Calculations with PBEsol in VASP gave the mean nearest-neighbour distance and shear modulus of the 6 crystals of space group Fm-3m that contain vanadium shown below.

\begin{tabular}{lrr}
\hline
crystal & mean nearest-neighbour distance (Å) & shear modulus (GPa) \\
\hline
NbVIr6 & 2.72 & 231.06 \\
Sr2VAlO6 & 2.04 & 118.86 \\
ZrV3 & 2.69 & 25.72 \\
Cs2VPbCl6 & 2.74 & 14.68 \\
Cs2VPbBr6 & 2.89 & 12.42 \\
Cs2VPbI6 & 3.11 & 10.02 \\
\hline
\end{tabular}

NbVIr6 shows the highest shear modulus of the set, 231.06 GPa, and Cs2VPbI6 the lowest, 10.02 GPa. The mean nearest-neighbour distance and the shear modulus broadly move in opposite directions across the table. The trend does not hold for NbVIr6 against Sr2VAlO6. Although NbVIr6 has a larger mean nearest-neighbour distance, 2.72 Å compared with 2.04 Å, its shear modulus of 231.06 GPa is higher than the 118.86 GPa of Sr2VAlO6. The series Cs2VPbCl6 14.68 GPa, Cs2VPbBr6 12.42 GPa, Cs2VPbI6 10.02 GPa shows a steady decline in shear modulus down the group.